Crystals of four elements, calculated degree of spin polarisation near the Fermi level, density of states near the Fermi level and net spin moment per atom

The table below lists the degree of spin polarisation near the Fermi level, density of states near the Fermi level and net spin moment per atom of 11 crystals of four elements, calculated with vdW-DF in SIESTA. Structure relaxation had been done in advance, with PBEsol.

| crystal | structure | degree of spin polarisation (%) | DOS within 0.2 eV of the Fermi level (states/eV per atom) | net moment per atom (μB) |
|---|---|---|---|---|
| Fe4Co2NiPd | P4mm | 69 | 0.9 | 1.9 |
| Fe4CoNi2Pt | P4/mmm | 34 | 0.9 | 1.7 |
| FeCoNiPt | Pmmm | 43 | 0.7 | 1.4 |
| KLaCo2O6 | P4/mmm | 73 | 0.7 | 0.5 |
| KNaCoF4 | I4mm | 100 | 0.7 | 0.4 |
| KYCo2O6 | P4/mmm | 39 | 0.6 | 0.3 |
| CoNi2Cu4Pt | P4/mmm | 65 | 1.2 | 0.3 |
| CoNi2PtRu4 | P4/mmm | 9 | 1.4 | 0.3 |
| Hf2Ti2VN5 | Imm2 | 15 | 0.5 | 0.1 |
| CoNi2PtMo4 | P4/mmm | 2 | 0.8 | 0.1 |
| MgZnCu2O4 | Pm | 7 | 0.8 | 0.0 |

In most cases, the crystals with the higher degree of spin polarisation near the Fermi level also showed the larger net spin moment per atom. KNaCoF4 and Fe4CoNi2Pt went against the tendency. The degree of spin polarisation near the Fermi level was higher for KNaCoF4 (100 %) than for Fe4CoNi2Pt (34 %), while the net spin moment per atom of KNaCoF4 (0.4 μB) was smaller than that of Fe4CoNi2Pt (1.7 μB). The 3 crystals that contain iron had a mean net spin moment per atom of 1.7 μB, the others one of 0.2 μB. At the top of the range for net spin moment per atom was Fe4Co2NiPd with 1.9 μB. At the bottom was MgZnCu2O4 with 0.0 μB.